Results for crystals of space group P4/nmm that contain nitrogen: formation energy, basal-plane Drude plasma energy and basal-plane product of resistivity and mean free path

For 8 crystals of space group P4/nmm that contain nitrogen, the formation energy, basal-plane Drude plasma energy and basal-plane product of resistivity and mean free path were calculated with PBEsol using VASP, and the table gives the results. Unlike the other columns, the mean atomic mass follows directly from the formula.

```
crystal	formation energy (eV/atom)	mean atomic mass (u)	basal-plane Drude plasma energy (eV)	basal-plane product of resistivity and mean free path (×10⁻¹⁶ Ω m²)
MoSbN	0.375	77.24	1.9	32.159
RuMoN	0.229	70.34	5.3	7.018
NbRuN	0.014	69.33	5.2	8.268
ZrWN	-0.302	96.36	4.5	8.591
TiWN	-0.409	81.90	6.2	5.620
VWN	-0.482	82.93	7.6	5.877
ZrTaN	-0.880	95.39	5.7	9.533
TaVN	-1.005	81.97	5.8	8.738
```

In most pairs, the crystal with the higher formation energy has the lower basal-plane Drude plasma energy. The tendency fails for RuMoN and ZrWN. Although RuMoN has the higher formation energy, 0.229 eV/atom against -0.302 eV/atom, its basal-plane Drude plasma energy of 5.3 eV is higher than the 4.5 eV of ZrWN. The highest basal-plane Drude plasma energy in the table belongs to VWN, at 7.6 eV, and the lowest to MoSbN, at 1.9 eV.